**Change in volume per atom and maximum gap near the Fermi level in point defects in crystals that contain bismuth, calculated values**

We tabulate the change in volume per atom and maximum gap near the Fermi level for 12 point defects in crystals that contain bismuth. Every entry was calculated. The method is PBEsol, and the program is GPAW 26.7.0.

| crystal | crystal structure | defect | change in volume (%) | max. gap near the Fermi level (eV) |
|---|---|---|---|---|
| ZnSnBi2O6 | R3 | As-doped, cell of 40 atoms | 0.710 | 3.0 |
| Zn2BiSbO6 | R-3 | Se-doped, cell of 30 atoms | 4.864 | 2.2 |
| NaSn2BiO6 | R3 | Sb-doped, cell of 30 atoms | 1.618 | 1.4 |
| AlBiO3 | R3c | Pb-doped, cell of 40 atoms | 5.178 | 1.3 |
| Na3BiSe4 | I-43m | Sb-doped, cell of 32 atoms | −0.083 | 1.1 |
| ZrCoBi | half-Heusler | Pb-doped, cell of 24 atoms | 0.093 | 1.0 |
| Cs2AgBiBr6 | Fm-3m | Sb-doped, cell of 40 atoms | −0.710 | 0.8 |
| AuBiO3 | Ama2 | 8.33% N | −0.154 | 0.6 |
| K2NbBiO6 | Fm-3m | Mo-doped, cell of 40 atoms | 0.981 | 0.4 |
| Li3Bi | P6_3/mmc | Sb-doped, cell of 24 atoms | −1.157 | 0.4 |
| NaBiTe2 | R3m | 25% Mg | −7.485 | 0.3 |
| Ca3BiN | Pm-3m | 25% Sn | −0.209 | 0.2 |

Crystals with a larger maximum gap near the Fermi level mostly have a larger change in volume per atom as well. This is a tendency, not a strict rule. Compare As-doped ZnSnBi2O6 with Pb-doped AlBiO3. The maximum gap near the Fermi level is larger for As-doped ZnSnBi2O6, at 3.0 eV against 1.3 eV. The change in volume per atom of As-doped ZnSnBi2O6, 0.710 %, is nevertheless smaller than that of Pb-doped AlBiO3, 5.178 %. Sb-doped Na3BiSe4 and Mo-doped K2NbBiO6 are also an exception. Sb-doped Na3BiSe4 has the larger maximum gap near the Fermi level, with 1.1 eV against 0.4 eV. Yet its change in volume per atom is smaller, with −0.083 % against 0.981 %.